For 16 films that contain scandium, the density of states near the Fermi level, surface energy and work function were determined by calculation. The method was PBEsol and the code was VASP.

```
crystal         crystal structure    film  DOS within 0.2 eV of the Fermi level (states/eV per atom)  surface energy (J/m²)  work function (eV)
ScB12(001)                  Fm-3m   7.4 Å                                                      0.238                    4.1               5.279
ScHf2C3(10-10)              P-3m1  11.3 Å                                                      0.368                    3.9               3.975
ScVB2(010)                 P2_1/m   7.6 Å                                                      0.737                    2.9               3.602
ScIr3(111)             Cu3Au type   9.0 Å                                                      1.010                    2.3               4.651
ScHf5(10-10)                P-62m   4.8 Å                                                      1.356                    2.1               3.477
ScRu(110)               CsCl type  11.2 Å                                                      0.813                    2.0               4.149
ScAu2(100)                 I4/mmm   7.0 Å                                                      0.520                    1.8               3.898
ScZrCu2(110)               P4/mmm   4.5 Å                                                      1.379                    1.6               3.595
ScVAl2(110)                  Pmmm   4.6 Å                                                      0.913                    1.5               3.918
ScZn(110)               CsCl type  14.0 Å                                                      1.113                    1.5               3.885
ScAl(110)               CsCl type  21.3 Å                                                      0.514                    1.4               3.735
ScH2(110)                fluorite   8.4 Å                                                      0.279                    1.4               2.246
ScCoSn(110)                  Fmmm   9.1 Å                                                      0.821                    1.2               3.560
LaScSb(100)                I4/mmm   6.7 Å                                                      1.501                    1.1               3.153
Li2ScAg2(110)                C2/m  10.4 Å                                                      0.565                    1.0               2.779
ScSe(001)               rock salt  10.8 Å                                                      0.642                    0.4               3.306
```

The work function is largest for ScB12(001), at 5.279 eV, and smallest for ScH2(110), at 2.246 eV. In broad terms, the surface energy tends to be higher where the work function is larger. One exception is ScVAl2(110) relative to ScHf5(10-10). The work function is 3.918 eV for ScVAl2(110) and 3.477 eV for ScHf5(10-10), but the surface energy of ScVAl2(110), 1.5 J/m², is lower than the 2.1 J/m² of ScHf5(10-10). Despite an almost identical work function, at 3.975 eV for ScHf2C3(10-10) and 3.898 eV for ScAu2(100), the two crystals differ markedly in surface energy: 3.9 J/m² against 1.8 J/m².